**Volume per atom, elastic constant C33 and shear modulus in crystals that contain phosphorus, computed values**

Here you find calculated volume per atom, elastic constant C33 and shear modulus for 17 crystals that contain phosphorus. The method is PET-OMat-S, and the program is UPET. The mean atomic mass is not a calculated result. It follows from the formula.

| crystal | structure | volume per atom (Å³) | mean atomic mass (u) | C33 (GPa) | shear modulus (GPa) |
|---|---|---|---|---|---|
| K4PbP2 | R-3m | 39.2 | 60.8 | 29.45 | 8.25 |
| Sc2BiP | P6_3/mmc | 22.5 | 82.5 | 131.25 | 30.50 |
| Li2InPTe | P4/mmm | 22.0 | 57.5 | 63.14 | 15.69 |
| B2SbP | P-4m2 | 14.8 | 43.6 | 220.36 | 100.75 |
| BaHfPCl | R3m | 25.4 | 95.6 | 60.69 | 19.36 |
| B4AsPN2 | R3m | 9.3 | 22.1 | 532.04 | 142.36 |
| Ga3As2P | P3m1 | 22.8 | 65.0 | 134.88 | 40.75 |
| In5SbP4 | I-4m2 | 28.3 | 82.0 | 74.71 | 26.46 |
| Al2In4Sb3P3 | P3m1 | 29.2 | 81.0 | 100.88 | 26.61 |
| AlGa4P5 | R3m | 20.9 | 46.1 | 160.02 | 49.35 |
| SrZrPI | R3m | 27.5 | 84.2 | 65.66 | 22.25 |
| MnCrP | P4/nmm | 11.8 | 46.0 | 279.90 | 75.47 |
| Al4PN3 | R3m | 12.6 | 22.6 | 330.77 | 78.73 |
| Al2Ga2In3P7 | R3m | 23.2 | 53.9 | 141.95 | 37.93 |
| Ca4P2O | I4/mmm | 22.0 | 34.0 | 120.25 | 44.30 |
| BeGeAsP | R3m | 18.9 | 46.9 | 152.78 | 47.90 |
| TaNb2P3 | P-6m2 | 16.1 | 76.6 | 439.09 | 118.67 |

K4PbP2 has the lowest elastic constant C33 of all entries. B4AsPN2 has the highest elastic constant C33. Crystals with a higher elastic constant C33 tend to have a higher shear modulus as well. Not all crystals follow it. Al2Ga2In3P7 has a higher elastic constant C33 than Ca4P2O, 141.95 GPa versus 120.25 GPa. Its shear modulus, however, is lower: 37.93 GPa versus 44.30 GPa.